# Table of indium vacancies with defect formation energy and outward shift of the neighbours

For 11 indium vacancies I ran PBE calculations in Quantum ESPRESSO 7.5. The table gives the resulting defect formation energy and outward shift of the neighbours.

```
crystal   crystal structure                                              defect  defect formation energy (eV)  mean outward shift of neighbours (Å)
GaIn3As4              P-43m                        In vacancy, cell of 31 atoms                           3.2                                 -0.32
In5Bi                  R-3m          In vacancy (8-fold site), cell of 23 atoms                           0.4                                 -0.30
AlInP2                  R3m                        In vacancy, cell of 27 atoms                           3.9                                 -0.24
GaInP2                P-4m2                        In vacancy, cell of 31 atoms                           3.9                                 -0.22
ScInN2                 Amm2          In vacancy (site 2 of 3), cell of 23 atoms                           4.1                                  0.10
InAlN2                 P3m1          In vacancy (site 1 of 3), cell of 35 atoms                           5.8                                  0.10
YSc2InN4              I-4m2                        In vacancy, cell of 31 atoms                           4.0                                  0.11
AlInO3                  R3c                        In vacancy, cell of 39 atoms                           7.7                                  0.14
GaIn3O6                  R3          In vacancy (site 1 of 3), cell of 39 atoms                           8.1                                  0.16
In2CO                  P3m1  In vacancy (next to 3 C and 1 O), cell of 35 atoms                           4.3                                  0.17
In2O3                  R-3c                        In vacancy, cell of 29 atoms                           4.5                                  0.22
```

Crystals with a larger outward shift of the neighbours mostly have a higher defect formation energy too. The In vacancy in In2CO and the In vacancy in InAlN2 go against this. The In vacancy in In2CO has the larger outward shift of the neighbours (0.17 Å against 0.10 Å), yet its defect formation energy is lower: 4.3 eV against 5.8 eV. Defect energies are for neutral defects, with atoms exchanged with the pure elements.